Crystals of space group P4/mmm: density of states near the Fermi level, maximum zone-centre phonon frequency without LO shift, mean nearest-neighbour distance and minimum optical phonon frequency

The following table holds calculated density of states near the Fermi level, maximum zone-centre phonon frequency without LO shift, mean nearest-neighbour distance and minimum optical phonon frequency for 16 crystals of space group P4/mmm. The unnamed code was used with r2SCAN for all of them.

| crystal | DOS within 0.2 eV of the Fermi level (states/eV per atom) | max. phonon at Γ, no LO shift (cm⁻¹) | mean nearest-neighbour distance (Å) | min. optical phonon at Γ (cm⁻¹) |
|---|---|---|---|---|
| Ti2RuMo | 0.771 | 330.85 | 2.6807 | 148 |
| TaW2Mo | 0.352 | 234.25 | 2.7643 | 150 |
| Al7Cd | 0.381 | 317.58 | 2.8337 | 101 |
| TaCo2Ir | 0.605 | 245.99 | 2.6242 | 129 |
| Zr2HfTiN4 | 0.381 | 546.26 | 2.2505 | 167 |
| TiTaAl2 | 0.598 | 314.63 | 2.8214 | 138 |
| WMoSi2Ge2 | 0.099 | 427.88 | 2.6230 | 137 |
| TaNb2Ru3 | 0.950 | 213.90 | 2.7092 | -110 |
| HfTaC2 | 0.251 | 628.24 | 2.2677 | 160 |
| CdPbS2 | 0.104 | 179.23 | 2.8637 | 26 |
| Mn6NiPtN2 | 1.196 | 727.03 | 2.0002 | -164 |
| ZnCdSn2O4 | 0.168 | 273.86 | 2.3846 | -363 |
| NbMo3 | 0.487 | 270.34 | 2.7575 | 167 |
| TiNb2Al | 1.040 | 303.78 | 2.8169 | 137 |
| Al4CoNi3 | 0.354 | 397.40 | 2.4730 | 160 |
| Al5RhW2 | 0.590 | 380.03 | 2.6923 | 88 |

For these crystals, knowing the minimum optical phonon frequency does not help to guess the maximum zone-centre phonon frequency without LO shift. Split the table into two groups. The 3 crystals that contain cadmium have a mean minimum optical phonon frequency of -79 cm⁻¹. The rest have a mean of 101 cm⁻¹. Check the phonon table for negative frequencies. Each one stands for an imaginary frequency. Their presence means that this form of the structure is not stable.